## Numerical results for films with (10-10) faces: density of states near the Fermi level and work function

For 20 films with (10-10) faces, the density of states near the Fermi level and work function were calculated with PBE, using CP2K, and are listed below. The structures used here come from a prior relaxation with PBEsol.

```
crystal            crystal structure                     film  DOS within 0.2 eV of the Fermi level (states/eV per atom)  work function (eV)
Pt2Ge(10-10)                   P-62m                   17.6 Å                                                       0.27                4.96
Cu5Pt(10-10)                   P-3m1                    6.8 Å                                                       0.40                4.83
Al3NiCu2(10-10)                    –   7 Å, Al at the surface                                                       0.40                4.39
TaNbN2(10-10)                      –   10 Å, N at the surface                                                       0.41                4.16
Ta2Nb2PN3(10-10)                   –   10 Å, P at the surface                                                       0.46                4.98
Al2Cu(10-10)               CdI2 type                    4.9 Å                                                       0.46                4.51
Al4NiIr2Ru(10-10)               R-3m                    6.0 Å                                                       0.46                4.60
NbReSi(10-10)                  P-62m                   17.7 Å                                                       0.56                4.58
MnSe(10-10)                NiAs type                    9.8 Å                                                       0.57                4.78
TiSi(10-10)                NiAs type                    8.9 Å                                                       0.61                4.39
Cu5W(10-10)                   P6_322                   11.6 Å                                                       0.78                4.17
Ta2C(10-10)                        –   8 Å, Ta at the surface                                                       0.81                3.69
Ti2NbAl3(10-10)                P-3m1                    7.8 Å                                                       0.87                4.00
TaCu(10-10)                     R-3m                    6.4 Å                                                       0.95                4.61
MgSc5Al3(10-10)                    –  13 Å, Mg at the surface                                                       1.03                4.26
AuPd(10-10)                     R-3m                    4.1 Å                                                       1.04                5.34
NiBi(10-10)                NiAs type                    3.6 Å                                                       1.32                4.52
Hf3W(10-10)                        –   11 Å, W at the surface                                                       1.39                4.80
PtRh(10-10)                     R-3m                    3.9 Å                                                       1.91                5.21
LuY(10-10)                      R-3m                    4.0 Å                                                       2.37                2.96
```

Ordering the crystals by density of states near the Fermi level gives no recognisable order in the work function. For MgSc5Al3(10-10) and AuPd(10-10), the density of states near the Fermi level nearly coincides (1.03 states/eV per atom, 1.04 states/eV per atom), while the work function separates them (4.26 eV, 5.34 eV). In the table, the density of states near the Fermi level of LuY(10-10) (2.37 states/eV per atom) is the highest, and that of Pt2Ge(10-10) (0.27 states/eV per atom) the lowest.